For 9 crystals that contain hafnium, the minimum direct gaps were calculated with PBE in CP2K 2026.2 and are given in the table. The mean atomic mass column follows directly from each formula.

```
crystal             minimum direct gap (eV)  mean atomic mass (u)
Hf2SnPbO6 (P4/mmm)                     2.02                 77.89
Hf3Ge3N8 (C2)                          1.78                 61.82
HfNbCrN3 (P3m1)                        0.32                 60.90
RbLaZrHfO6 (Cm)                        3.59                 59.01
Hf2GeO6 (C2)                           4.52                 58.40
KLiHfN2 (P-4m2)                        2.58                 50.51
Zr3Hf3Ge2O16 (C2)                      4.26                 50.43
Mg2HfTiO6 (Fm-3m)                      1.07                 37.10
HfTiSi2O8 (Pm)                         1.70                 34.21
```

Of all entries, Hf2GeO6 has the largest minimum direct gap, at 4.52 eV, and HfNbCrN3 the smallest, at 0.32 eV. Sorting by minimum direct gap gives no recognisable order in mean atomic mass.

These results say nothing about whether all the crystals can be made, and some are purely hypothetical.